The table lists band gaps for 10 crystals that contain gallium, calculated at the PW91 level with SIESTA. Before these calculations, each structure was relaxed with LDA. Unlike the other columns, the mean atomic mass is fixed by the formula alone. Band gaps from PW91 are usually smaller than measured ones. Calculations of this kind cannot confirm that every crystal here can be made. Some exist only on paper.

\begin{tabular}{lrrr}
\hline
crystal & structure & mean atomic mass (u) & band gap (eV) \\
\hline
GaAlN2 & P-4m2 & 31.18 & 3.065 \\
AgGaS2 & I-42d & 60.43 & 1.218 \\
GaGeSbSe4 & I-4m2 & 82.86 & 0.000 \\
ScGa2PO7 & Cm & 29.76 & 4.129 \\
Ga7InP8 & P3m1 & 53.17 & 0.999 \\
Al3Ga3P4N2 & Cm & 36.84 & 0.000 \\
Ga3AsP2 & I-4m2 & 57.67 & 1.489 \\
AlGaO3 & R3c & 28.94 & 4.200 \\
Ga7InSb8 & P3m1 & 98.56 & 0.000 \\
Al4Ga4P3N5 & I-42m & 34.36 & 0.000 \\
\hline
\end{tabular}

Mean atomic mass and band gap tend to move in opposite directions across the table. Compared with Al4Ga4P3N5, AgGaS2 has a higher mean atomic mass, 60.43 u against 34.36 u, but a larger band gap, 1.218 eV against 0.000 eV. Ga3AsP2 likewise departs from the trend relative to Al3Ga3P4N2, combining a higher mean atomic mass (57.67 u vs. 36.84 u) with a larger band gap (1.489 eV vs. 0.000 eV).